# Silicon vacancies in crystals that contain nitrogen and their maximum shift of a host atom, gap between filled and empty levels, outward shift of the neighbours and defect formation energy

So far, 8 silicon vacancies in crystals that contain nitrogen have been calculated with PBEsol in GPAW 26.7.0, and their maximum shift of a host atom, gap between filled and empty levels, outward shift of the neighbours and defect formation energy are listed in the table.

<table>
<tr><th>crystal</th><th>crystal structure</th><th>defect</th><th>max. shift of a host atom (Å)</th><th>gap between filled and empty levels (eV)</th><th>mean outward shift of neighbours (Å)</th><th>defect formation energy (eV)</th></tr>
<tr><td>SiGeN2O</td><td>Cm</td><td>Si vacancy, cell of 29 atoms</td><td>0.28</td><td>0.30</td><td>0.1</td><td>12.95</td></tr>
<tr><td>MgSiN2</td><td>I-42d</td><td>Si vacancy, cell of 31 atoms</td><td>0.34</td><td>0.23</td><td>0.3</td><td>11.77</td></tr>
<tr><td>Ge2SiN4</td><td>P2_1/m</td><td>Si vacancy, cell of 27 atoms</td><td>0.23</td><td>0.00</td><td>0.0</td><td>11.73</td></tr>
<tr><td>Si2GeN4</td><td>Cc</td><td>Si vacancy (site 1 of 2), cell of 27 atoms</td><td>0.21</td><td>0.00</td><td>0.1</td><td>10.66</td></tr>
<tr><td>Si3Ge3N8</td><td>R3</td><td>Si vacancy, cell of 27 atoms</td><td>0.28</td><td>0.00</td><td>0.1</td><td>10.27</td></tr>
<tr><td>Si5GeN8</td><td>R-3m</td><td>Si vacancy (4-fold site), cell of 27 atoms</td><td>0.23</td><td>0.00</td><td>0.2</td><td>10.20</td></tr>
<tr><td>Si3N4</td><td>P31c</td><td>Si vacancy (site 1 of 2), cell of 27 atoms</td><td>1.08</td><td>0.65</td><td>0.5</td><td>9.77</td></tr>
<tr><td>Si3GeSn2N8</td><td>Pm</td><td>Si vacancy (site 3 of 3), cell of 27 atoms</td><td>0.98</td><td>0.14</td><td>0.4</td><td>9.67</td></tr>
</table>

Where the maximum shift of a host atom is larger, the gap between filled and empty levels is usually larger too. The trend does not hold for the Si vacancy in Si3GeSn2N8 and the Si vacancy in SiGeN2O. Although the Si vacancy in Si3GeSn2N8 has the larger maximum shift of a host atom (0.98 Å against 0.28 Å), its gap between filled and empty levels is smaller: 0.14 eV against 0.30 eV.

Each defect is neutral, and its energy is for atoms exchanged with the pure elements.